For 9 crystals with the half-Heusler structure, we calculated the Grüneisen parameter and elastic constant C44 with PET-OMAD-S, using UPET. The results are given below.

\begin{tabular}{lrr}
\hline
crystal & Grüneisen parameter at 300 K & C44 (GPa) \\
\hline
YPtSb & 1.7 & 54.75 \\
VCoSi & 1.3 & 103.36 \\
MgAgSb & 2.1 & 29.32 \\
MgPtSb & 2.0 & 38.64 \\
MgPdSb & 1.8 & 31.43 \\
TiNiSi & 1.4 & 98.81 \\
MgNiSb & 1.7 & 46.74 \\
ScAuSi & 1.7 & 59.20 \\
ScAuGe & 1.5 & 56.71 \\
\hline
\end{tabular}

Crystals with a larger Grüneisen parameter tend to have a lower elastic constant C44. The trend does not hold for MgPtSb and MgPdSb. Although the Grüneisen parameter of MgPtSb is larger (2.0 compared with 1.8), its elastic constant C44 is higher, at 38.64 GPa against 31.43 GPa. Going down the group (MgNiSb 1.7, MgPdSb 1.8, MgPtSb 2.0), the Grüneisen parameter increases at every step. Averaged over the 5 crystals that contain antimony, the Grüneisen parameter is 1.9, against 1.5 for the other crystals.